The table lists the lattice parameter a, formation energy, maximum zone-centre phonon frequency without LO shift and minimum optical phonon frequency of 11 crystals of space group Fm-3m that contain oxygen. All values were calculated with MACE-MPA-0 in MACE 0.3.16.

```
crystal    a (Å)  formation energy (eV/atom)  max. phonon at Γ, no LO shift (cm⁻¹)  min. optical phonon at Γ (cm⁻¹)
CaLaTa2O6  8.089                       −2.91                                   677                          −173.16
NaLaTa2O6  8.046                       −2.88                                   785                          −126.54
Sr2ZrSnO6  8.293                       −2.87                                   777                          −165.61
BaCaNb2O6  8.189                       −2.85                                   681                          −151.82
NaTiTa2O6  7.974                       −2.44                                   861                          −201.58
ZrTiGe2O6  8.048                       −2.10                                   837                          −250.46
Ba2GaOsO6  8.116                       −2.10                                   676                           120.98
BaSrPb2O6  8.639                       −1.80                                   669                          −185.24
Pb2SbPO6   8.064                       −1.42                                   740                          −131.40
LiOsPb2O6  8.030                       −1.35                                   726                          −160.85
Sc6Al2O    8.856                       −0.93                                   399                            73.58
```

The lattice parameter a is largest for Sc6Al2O and smallest for NaTiTa2O6. In general, a larger lattice parameter a goes with a lower maximum zone-centre phonon frequency without LO shift, with some exceptions. The tendency does not hold for Sr2ZrSnO6 and CaLaTa2O6. Although the lattice parameter a of Sr2ZrSnO6 is larger (8.293 Å against 8.089 Å), its maximum zone-centre phonon frequency without LO shift is higher (777 cm⁻¹ against 677 cm⁻¹). ZrTiGe2O6 and LiOsPb2O6 are also an exception. ZrTiGe2O6 has the larger lattice parameter a (8.048 Å against 8.030 Å), yet its maximum zone-centre phonon frequency without LO shift is higher (837 cm⁻¹ against 726 cm⁻¹). Crystals that contain tantalum (3 of them) have a mean lattice parameter a of 8.036 Å, compared with 8.279 Å for the others.

We report imaginary phonon frequencies as negative values. Their presence indicates that the structure does not remain stable in this form. Some of these crystals exist only on paper. The calculations do not show whether all of them can be made.